## Results for point defects in crystals that contain indium, defect formation energy and maximum gap near the Fermi level

For 14 point defects in crystals that contain indium I computed the defect formation energy and maximum gap near the Fermi level with PBEsol in Quantum ESPRESSO 7.5, and the results are collected in the table below.

| crystal | crystal structure | defect | defect formation energy (eV) | max. gap near the Fermi level (eV) |
|---|---|---|---|---|
| Sc4InN5 | I4/m | Sc vacancy, cell of 29 atoms | 9.4 | 1.271 |
| Al2Ga4InN7 | R3m | Ga-on-Al antisite (site 1 of 2), cell of 42 atoms | 1.7 | 0.993 |
| Al3InO6 | Cm | In-on-Al antisite (site 2 of 3), cell of 30 atoms | 3.7 | 2.830 |
| GaInB2N4 | I-4 | In-on-B antisite (site 2 of 2), cell of 32 atoms | 5.4 | 2.146 |
| AlInCu2O4 | P2/m | Cu vacancy (site 1 of 2), cell of 31 atoms | 0.9 | 1.416 |
| AlIn5P6 | Cm | In vacancy (site 2 of 5), cell of 23 atoms | 4.1 | 0.832 |
| InAlSb2 | P-4m2 | In-on-Al antisite, +1% biaxial strain in the (001) plane, cell of 32 atoms | 0.1 | 0.399 |
| GaIn2P3 | Imm2 | P vacancy (next to 2 Ga and 2 In), cell of 29 atoms | 2.9 | 0.848 |
| YSc2InN4 | P2/m | In vacancy, cell of 31 atoms | 4.9 | 0.824 |
| Ga5In3N8 | P3m1 | In-on-Ga antisite (site 5 of 5), cell of 48 atoms | 1.1 | 0.225 |
| ScAlIn2N4 | C2/m | Al-on-In antisite, cell of 32 atoms | -2.4 | 1.601 |
| Sc2AlIn2N5 | Imm2 | Sc-on-In antisite (site 2 of 2), cell of 30 atoms | -4.7 | 1.432 |
| Ga4InN5 | I-4 | He interstitial, cell of 31 atoms | 2.1 | 1.254 |
| AlGa2InO6 | R3 | In-on-Ga antisite (site 1 of 2), cell of 40 atoms | 1.2 | 2.566 |

The defect formation energy is highest for the Sc vacancy in Sc4InN5, at 9.4 eV, and lowest for the Sc-on-In antisite in Sc2AlIn2N5, at -4.7 eV. In this table the defect formation energy and the maximum gap near the Fermi level show no clear relation to each other. The 8 crystals that contain aluminium have a mean defect formation energy of 0.6 eV, against 4.3 eV for the rest. All defects here are neutral, with energies given for atoms exchanged with the pure elements.